### Notes on bulk modulus, mean nearest-neighbour distance and longitudinal speed of sound of crystals that contain arsenic

This table holds the bulk modulus, mean nearest-neighbour distance and longitudinal speed of sound of 9 crystals that contain arsenic, calculated with PET-OMAD-S in UPET.

```
crystal	bulk modulus (GPa)	mean nearest-neighbour distance (Å)	longitudinal speed of sound (km/s)
K2As4S7 (C2/c)	19.4	2.399	3.2
Al8Sb7As (Fmm2)	53.1	2.603	4.7
MgZnSi2Sb2As2 (C2)	55.8	2.476	4.5
AlGaIn4As6 (Cm)	56.8	2.517	4.2
Al3InAs4 (R3m)	63.4	2.475	5.0
La2SbAs (P4/mmm)	69.2	3.157	3.7
Al3In3AsP5 (Cm)	70.7	2.420	5.4
Ga6SbAsP4 (C222)	71.0	2.396	5.2
Nb2SbAsO10 (Pm)	93.2	1.886	5.7
```

Sorting by bulk modulus roughly sorts by longitudinal speed of sound too, since higher bulk moduli tend to come with higher longitudinal speeds of sound. La2SbAs and Al8Sb7As go against this. La2SbAs has the higher bulk modulus of the two, 69.2 GPa compared with 53.1 GPa, but its longitudinal speed of sound, 3.7 km/s, is lower than the 4.7 km/s of Al8Sb7As. Nb2SbAsO10 has the highest bulk modulus in the table, 93.2 GPa, and K2As4S7 has the lowest bulk modulus, 19.4 GPa.